Table of longitudinal speed of sound, maximum zone-centre phonon frequency without LO shift and Debye temperature for crystals that contain zirconium

UPET 0.3.1 was used to calculate longitudinal speed of sound, maximum zone-centre phonon frequency without LO shift and Debye temperature at the PET-MAD-S 1.6 level for 10 crystals that contain zirconium, and the table reports the values obtained.

```
crystal,longitudinal speed of sound (km/s),"max. phonon at Γ, no LO shift (cm⁻¹)",elastic Debye temperature (K)
ZrTiC2 (I4_1/amd),8.667,589,768
Zr3Nb2C5 (I4/mmm),8.052,617,696
ZrNb3WC5 (R3m),7.415,638,619
Zr5NbN6 (C2/m),7.113,506,575
Zr3HfTiN5 (Cm),6.929,535,591
ZrHfN2 (P-6m2),6.580,648,586
ZrTiTa4Si12 (P2),6.565,391,555
Zr4Ta3N7 (C2/m),6.026,537,480
ZrHfPdSi (Pm),4.655,368,276
ZrCdAu6Se6 (R3),2.415,238,149
```

The highest maximum zone-centre phonon frequency without LO shift in the table belongs to ZrHfN2 (648 cm⁻¹), the lowest to ZrCdAu6Se6 (238 cm⁻¹). The data show a tendency for a higher Debye temperature to go with a higher maximum zone-centre phonon frequency without LO shift. The tendency does not hold for ZrTiC2 compared with ZrHfN2. Although the Debye temperature of ZrTiC2 is higher (768 K against 586 K), its maximum zone-centre phonon frequency without LO shift, 589 cm⁻¹, is lower than the 648 cm⁻¹ of ZrHfN2. For the subset of 3 crystals that contain carbon, the average maximum zone-centre phonon frequency without LO shift is 615 cm⁻¹. The complementary subset averages 460 cm⁻¹.